Here we compare 14 films with (11-20) faces. For each one the table gives the net spin moment per atom and surface energy. The values come from PBEsol calculations in GPAW.

\begin{tabular}{lrrrr}
\hline
crystal & crystal structure & film & net moment per atom (μB) & surface energy (J/m²) \\
\hline
AlCoNi(11-20) & P3m1 & 6.5 Å & 0.47 & 2.025 \\
CsVBr3(11-20) & P6\_3/mmc & 7.5 Å & 0.60 & 0.137 \\
ZnCo(11-20) & WC type & 6.4 Å & 0.68 & 1.825 \\
CrCuS2(11-20) & R3m & 3.5 Å & 0.75 & 0.563 \\
CrCdTeS(11-20) & P3m1 & 7.6 Å & 0.75 & 0.353 \\
CoNiCu(11-20) & P3m1 & 6.2 Å & 0.79 & 2.478 \\
CoCu(11-20) & R-3m & 6.2 Å & 0.85 & 2.328 \\
CrCdSe2(11-20) & R3m & 6.2 Å & 1.00 & 0.425 \\
CoNi(11-20) & R-3m & 6.1 Å & 1.22 & 2.817 \\
MnHgTe2(11-20) & R3m & 4.5 Å & 1.25 & 0.256 \\
MnZnS2(11-20) & P3m1 & 7.7 Å & 1.25 & 0.487 \\
FePd(11-20) & R-3m & 9.3 Å & 1.62 & 2.036 \\
CrTe(11-20) & NiAs type & 4.0 Å & 1.71 & 0.485 \\
Mn2SeS(11-20) & P3m1 & 8.0 Å & 2.47 & 0.467 \\
\hline
\end{tabular}

The net spin moment per atom of Mn2SeS(11-20) is 2.47 μB. This is the largest value here. The smallest value belongs to AlCoNi(11-20), at 0.47 μB. In this table the surface energy and the net spin moment per atom show no clear relation.